The table lists ionisation energy, electron affinity and minimum direct gap for 7 films that contain copper. We compute all values with PBEsol in VASP.

```json
[
  {"crystal": "InCu3O2(100)", "crystal structure": "P2", "film": "4.5 Å", "ionisation energy (eV)": 4.963, "electron affinity (eV)": 4.807, "minimum direct gap (eV)": 0.33},
  {"crystal": "Cu4Ag2S3(001)", "crystal structure": "–", "film": "8 Å, Ag at the surface", "ionisation energy (eV)": 4.007, "electron affinity (eV)": 3.375, "minimum direct gap (eV)": 0.68},
  {"crystal": "InCuSe2(11-20)", "crystal structure": "R3m", "film": "8.2 Å", "ionisation energy (eV)": 4.853, "electron affinity (eV)": 4.524, "minimum direct gap (eV)": 0.33},
  {"crystal": "TaCuO3(11-20)", "crystal structure": "R-3c", "film": "10.3 Å", "ionisation energy (eV)": 5.765, "electron affinity (eV)": 4.517, "minimum direct gap (eV)": 1.27},
  {"crystal": "TaCuS3(001)", "crystal structure": "Pnma", "film": "17.5 Å", "ionisation energy (eV)": 5.529, "electron affinity (eV)": 5.207, "minimum direct gap (eV)": 0.32},
  {"crystal": "BaCaCu2O3(100)", "crystal structure": "–", "film": "13 Å, Ca at the surface", "ionisation energy (eV)": 4.012, "electron affinity (eV)": 2.545, "minimum direct gap (eV)": 1.60},
  {"crystal": "ScAlCu2O4(010)", "crystal structure": "C2/m", "film": "4.5 Å", "ionisation energy (eV)": 4.413, "electron affinity (eV)": 2.587, "minimum direct gap (eV)": 1.83}
]
```

The ionisation energy spans from 4.007 eV for Cu4Ag2S3(001) to 5.765 eV for TaCuO3(11-20). The electron affinity and the ionisation energy tend to rise together here: a larger electron affinity usually comes with a higher ionisation energy. InCu3O2(100) and TaCuO3(11-20) do not fit the tendency. With the larger electron affinity (4.807 eV against 4.517 eV), InCu3O2(100) still has the lower ionisation energy (4.963 eV against 5.765 eV).